Survey of band gaps in crystals that contain bromine

Calculations with LDA in Elk gave the band gaps of the 13 crystals that contain bromine shown below. Relaxation of the structures was done separately, with PBEsol, before the present calculations. Mean atomic mass is determined by the formula and was not calculated.

| crystal | structure | mean atomic mass (u) | band gap (eV) |
|---|---|---|---|
| Au2BrCl | P3m1 | 127.32 | 0.000 |
| CsBr | P6_3/mmc | 106.41 | 3.884 |
| AlInPBr | Pm | 63.17 | 0.779 |
| RbIBr2 | P4/mmm | 93.04 | 1.146 |
| K2BrCl | R-3m | 48.39 | 4.271 |
| CsCdI2Br | Fmmm | 115.80 | 1.070 |
| RbBr2F | P4/mmm | 66.07 | 1.338 |
| CsCdI2Br | Pmmm | 115.80 | 1.221 |
| CsBr | zinc blende | 106.41 | 3.792 |
| Cu2BrCl | P-4m2 | 60.61 | 0.459 |
| CsBr | rock salt | 106.41 | 4.059 |
| Cs2IBr | P4/mmm | 118.16 | 3.689 |
| KInBrCl | P4mm | 67.32 | 2.326 |

Sorting by band gap gives no consistent order in mean atomic mass. The 6 crystals that contain caesium have a mean band gap of 2.953 eV, against 1.474 eV for the others. Calculations of this kind do not show whether all of these crystals can be made. Some exist only on paper.